## Densities of states near the Fermi level of crystals of three elements

The calculations cover 16 crystals of three elements. They were run with AM05 in VASP. The table collects the resulting densities of states near the Fermi level. The geometries come from an earlier relaxation with PBE. The column for mean atomic mass comes from the chemical formula alone.

```
crystal    structure  mean atomic mass (u)  DOS within 0.2 eV of the Fermi level (states/eV per atom)
GaCuS2        Pmn2_1                  49.3                                                      0.034
Ga4Bi3As        Amm2                 122.6                                                      0.128
Mg3B5C          Amm2                  15.4                                                      0.156
Hf2Ta3C5        C2/m                  96.0                                                      0.267
VWN2        P6_3/mmc                  65.7                                                      0.276
HfPtSi2       Pmn2_1                 107.4                                                      0.300
NbVN2       P6_3/mmc                  43.0                                                      0.302
HfMnP         P4/nmm                  88.1                                                      0.471
CaV2As2        P-3m1                  58.4                                                      0.489
Mg3Cu3As4      P-43m                  56.3                                                      0.502
SrRuO3          Imma                  47.3                                                      0.521
Bi3Sb4Br3       C2/m                 135.4                                                      0.543
TiNbO4          Cmmm                  34.1                                                      0.594
AgRh3B4         Pmm2                  57.5                                                      0.609
Bi3Sb4I3        C2/m                 149.5                                                      0.620
Fe4Ni2Cu        R-3m                  57.8                                                      1.167
```

Compare the density of states near the Fermi level with the mean atomic mass. No clear pattern connects the two in this table. Compare HfPtSi2 with NbVN2. The density of states near the Fermi level is almost equal, 0.300 states/eV per atom against 0.302 states/eV per atom. The mean atomic mass, however, is 107.4 u against 43.0 u. Fe4Ni2Cu has the highest density of states near the Fermi level here, 1.167 states/eV per atom. GaCuS2 has the lowest, 0.034 states/eV per atom.